This table contains density of states near the Fermi level, surface energy and work function of 15 films that contain silicon. The values come from PBE calculations run in GPAW.

```
crystal           crystal structure    film  DOS within 0.2 eV of the Fermi level (states/eV per atom)  surface energy (J/m²)  work function (eV)
TiNbSi4(010)                   Amm2   3.6 Å                                                      0.978                    2.0                 4.7
TiTa2Si4Ge2(001)               C222   6.7 Å                                                      0.916                    2.4                 4.2
Ti2CoNiSi2(100)              Pmn2_1   3.7 Å                                                      0.880                    2.3                 4.5
NbPd2MoSi2(100)              Pmn2_1   5.6 Å                                                      0.802                    2.1                 4.5
HfTiSi4(010)                   Amm2   7.2 Å                                                      0.717                    1.9                 4.5
TiPtSiGe(100)                Pmn2_1   5.4 Å                                                      0.665                    1.5                 4.5
CoNi2Si6(100)                  Immm   5.7 Å                                                      0.536                    1.5                 4.9
ZrHfSi2(100)                 P2_1/m  10.6 Å                                                      0.519                    1.8                 3.6
LaRuSi3(100)                   I4mm   6.4 Å                                                      0.517                    1.3                 4.0
CoIrSi4(11-20)                 R-3m   7.8 Å                                                      0.514                    1.5                 4.9
HfTiSi2Ge2(110)                F222   6.5 Å                                                      0.484                    1.5                 4.6
Nb3WSi8(010)                   Immm   8.1 Å                                                      0.448                    1.9                 4.2
LaIrSi3(100)                   I4mm   6.4 Å                                                      0.383                    1.2                 4.0
Mo3Si4Ge2(001)                 C2/m  18.6 Å                                                      0.349                    1.7                 4.5
Ni2SiGe(110)                   Pmm2  11.4 Å                                                      0.257                    0.7                 4.7
```

TiNbSi4(010) has the highest density of states near the Fermi level, at 0.978 states/eV per atom. Ni2SiGe(110) has the lowest, at 0.257 states/eV per atom. Where the surface energy is higher, the density of states near the Fermi level is usually higher too. The tendency does not hold for Nb3WSi8(010) compared with TiPtSiGe(100). With surface energy values of 1.9 J/m² and 1.5 J/m², their densities of states near the Fermi level are 0.448 states/eV per atom and 0.665 states/eV per atom, so the density of states near the Fermi level of Nb3WSi8(010) is lower. Separating the 6 crystals that contain titanium from the others gives mean densities of states near the Fermi level of 0.773 states/eV per atom and 0.481 states/eV per atom, respectively.